# Crystals that contain holmium: formation energy and volume per atom

We calculated the formation energy and volume per atom of 12 crystals that contain holmium. The method was PBE. The calculations ran in VASP. The mean atomic mass comes from the formula alone. No calculation was needed for it. PBE usually gives volumes slightly larger than measured ones. So its densities are slightly too low.

| crystal | structure | formation energy (eV/atom) | volume per atom (Å³) | mean atomic mass (u) |
|---|---|---|---|---|
| Ho2Fe12P7 | P-6 | -0.74 | 12.0 | 57.9 |
| Ho2Co5B4 | C2/m | -0.43 | 11.6 | 60.7 |
| HoFe4Si2 | Pmn2_1 | -0.47 | 13.4 | 63.5 |
| HoNi9Mo3 | Imm2 | -0.16 | 13.0 | 75.5 |
| Ho2FeSi3 | P6_3/mmc | -0.68 | 18.2 | 78.3 |
| HoFe10Re2 | Immm | -0.04 | 13.1 | 84.3 |
| Ho6Fe16Pd7 | Fm-3m | -0.15 | 16.2 | 90.6 |
| Ho2CoNi2Rh | Pnma | -0.38 | 16.7 | 101.5 |
| HoTl2Fe3 | P6/mmm | 0.28 | 18.8 | 123.5 |
| DyHo4Mn2Sb | I4/mcm | -0.23 | 25.1 | 131.7 |
| Ho5In2Co2Hg2 | Pbam | -0.40 | 22.8 | 143.0 |
| Ho3Er9Mn2Bi4 | Pm | -0.40 | 27.8 | 163.7 |

No crystal in the table has a volume per atom above that of Ho3Er9Mn2Bi4, which is 27.8 Å³. No crystal has one below that of Ho2Co5B4, which is 11.6 Å³. As a rule, a larger volume per atom goes with a higher mean atomic mass in this table. Not every pair follows the trend. For Ho2FeSi3, the volume per atom is 18.2 Å³ and the mean atomic mass is 78.3 u. For Ho6Fe16Pd7, they are 16.2 Å³ and 90.6 u. So Ho2FeSi3 has the larger volume per atom but the lower mean atomic mass.